This table gathers calculated change in volume per atom and density of states near the Fermi level for 13 point defects in crystals that contain molybdenum. The calculations were done in VASP with PBE.

| crystal | crystal structure | defect | change in volume (%) | DOS within 0.4 eV of the Fermi level (states/eV per atom) |
|---|---|---|---|---|
| TaPt4MoSi6 | Pm | As-doped, cell of 24 atoms | 1.017 | 0.24 |
| MoN | P6_3mc | 4.17% O | 0.099 | 0.40 |
| Nb2W3Mo2 | Fmm2 | 25% Ta | 0.909 | 0.60 |
| NbW2Mo2 | I4mm | 10% Pb | 1.792 | 0.57 |
| Cr3MoO8 | Pm | 12.5% N | 0.683 | 0.34 |
| Nb2WMo | Pmm2 | 25% Pb | 4.066 | 0.66 |
| WMoC2 | Pmm2 | 25% B | 2.163 | 0.36 |
| Mo | bcc | Mn-doped, cell of 32 atoms | -0.591 | 0.68 |
| ZrHfMo4 | F-43m | V-doped, cell of 24 atoms | -1.197 | 0.69 |
| MoSiN2 | P3m1 | 25% Sn | 6.944 | 0.16 |
| TiMoC | P3m1 | S-doped, cell of 27 atoms | 2.947 | 0.59 |
| TiMoN | I-4m2 | 25% C, +0.8% biaxial strain in the (001) plane | 2.314 | 0.70 |
| W2MoSi6 | Immm | 16.7% Ge | 2.130 | 0.16 |

The change in volume per atom spans from -1.197 % for V-doped ZrHfMo4 to 6.944 % for MoSiN2 with 25% Sn. For these crystals, the density of states near the Fermi level and the change in volume per atom seem to vary independently of each other. Among the crystals that contain silicon, 3 in all, the mean change in volume per atom is 3.364 %, while the remaining crystals average 1.319 %.